For 8 sheets that contain chlorine, the band gap and maximum atomic spin moment were calculated with LDA, using Quantum ESPRESSO 7.5, and are collected in the table below. The structures used here come from an earlier relaxation with rev-vdW-DF2.

| crystal | form | band gap (eV) | max. spin moment of an atom (μB) |
|---|---|---|---|
| CrCl3 | single layer | 1.52 | 2.6 |
| MnCl2 | single layer | 1.31 | 4.3 |
| Ag2ReCl6 | 2 layers | 0.35 | 1.6 |
| MoCl3 | 2 layers | 0.00 | 0.3 |
| FeCl2 | 4 layers | 0.00 | 3.4 |
| FeRuCl6 | 2 layers | 0.00 | 3.6 |
| FeClO | 2 layers | 0.00 | 3.1 |
| Fe2AsCl | single layer | 0.00 | 2.3 |

No crystal in the table has a maximum atomic spin moment above that of MnCl2, which is 4.3 μB, and none has one below that of MoCl3, which is 0.3 μB. The band gap does not rise or fall with the maximum atomic spin moment in any consistent manner here.